Table of formation energy and estimated Vickers hardness for crystals that contain antimony

Here we list formation energy and estimated Vickers hardness for 11 crystals that contain antimony. The calculations used PBE and were run in the unnamed code. The mean atomic mass is not a calculated result. It follows from the formula.

\begin{tabular}{lrrr}
\hline
crystal & formation energy (eV/atom) & estimated Vickers hardness (GPa) & mean atomic mass (u) \\
\hline
Ga3InSb4 (Amm2) & -0.137 & 3.73 & 101.38 \\
AlIn2Sb2P (P3m1) & -0.142 & 3.68 & 88.52 \\
GaIn2Sb2As (P3m1) & -0.150 & 3.50 & 102.97 \\
GaIn3Sb2As2 (Fmm2) & -0.172 & 3.59 & 100.94 \\
GaIn2SbAs2 (P3m1) & -0.193 & 3.76 & 95.16 \\
In6SbAs5 (Pm) & -0.209 & 3.56 & 98.77 \\
Al3In3Sb2As3P (P31m) & -0.272 & 4.31 & 77.06 \\
Al3InSb2P2 (Cm) & -0.290 & 4.98 & 62.65 \\
Al2SbAs (R3m) & -0.293 & 5.01 & 62.66 \\
Al2InSbP2 (P3m1) & -0.321 & 5.07 & 58.75 \\
Ga6SbAs2P3 (C2) & -0.325 & 6.45 & 65.24 \\
\hline
\end{tabular}

Among these crystals, the estimated Vickers hardness of Ga6SbAs2P3 is highest, at 6.45 GPa. The estimated Vickers hardness of GaIn2Sb2As is lowest, at 3.50 GPa. Sorting by mean atomic mass roughly reverses the order by estimated Vickers hardness. Crystals with a higher mean atomic mass mostly have a lower estimated Vickers hardness. One exception is Ga3InSb4. It has a higher mean atomic mass than In6SbAs5 (101.38 u against 98.77 u), but its estimated Vickers hardness is higher (3.73 GPa against 3.56 GPa). This also happens for Ga6SbAs2P3 and Al3InSb2P2. Ga6SbAs2P3 has a higher mean atomic mass than Al3InSb2P2 (65.24 u vs. 62.65 u). Its estimated Vickers hardness is still higher than that of Al3InSb2P2 (6.45 GPa vs. 4.98 GPa).